A look at band gap and effective electron mass in crystals of four elements

What follows are the calculated band gap and effective electron mass of 13 crystals of four elements. The method was v2-sregTM, and the program was VASP. A separate method, r2SCAN, was used to relax the structures first. The calculations did not produce the mean atomic mass. It follows from the formula of each crystal.

| crystal | structure | band gap (eV) | mean atomic mass (u) | electron mass (mₑ) |
|---|---|---|---|---|
| Al3AuAs2Se2 | P-4m2 | 0.92 | 73 | 0.129 |
| ZnIn2SnO6 | R3 | 1.50 | 51 | 0.188 |
| BaCaSn2O6 | P4/mmm | 1.74 | 51 | 0.213 |
| Mg2AlAgS4 | I-42m | 2.63 | 39 | 0.260 |
| Mg3ZnSn2O8 | R-3m | 1.55 | 36 | 0.262 |
| Sc2AlGaN4 | P3m1 | 2.83 | 30 | 0.292 |
| Ca2AlAgS4 | I-42m | 2.14 | 43 | 0.294 |
| Mg3ZnGe2O8 | R-3m | 2.74 | 29 | 0.306 |
| LiAl3As2Se2 | P-4m2 | 2.04 | 49 | 0.366 |
| Mg3ZnSi2O8 | R-3m | 4.01 | 23 | 0.367 |
| BaCaHf2O6 | P4/mmm | 3.82 | 63 | 0.490 |
| Ba2TaBiO6 | R-3 | 2.64 | 76 | 0.517 |
| Ba2TaAsO6 | Fm-3m | 2.38 | 63 | 0.688 |

At the top of the band gap scale sits Mg3ZnSi2O8, with 4.01 eV. At the bottom sits Al3AuAs2Se2, with 0.92 eV. There is a clear tendency here. The effective electron mass is usually larger when the band gap is larger. Sc2AlGaN4 and Ba2TaAsO6 go against this tendency. Sc2AlGaN4 has the larger band gap, 2.83 eV against 2.38 eV. Yet its effective electron mass is smaller, 0.292 mₑ against 0.688 mₑ. In Mg3ZnSi2O8 4.01 eV, Mg3ZnGe2O8 2.74 eV, Mg3ZnSn2O8 1.55 eV, a single element moves down its group. The band gap drops steadily along the way. By band gap, Mg2AlAgS4 and Ba2TaBiO6 are close to twins, at 2.63 eV and 2.64 eV. By effective electron mass, they are clearly apart, at 0.260 mₑ and 0.517 mₑ.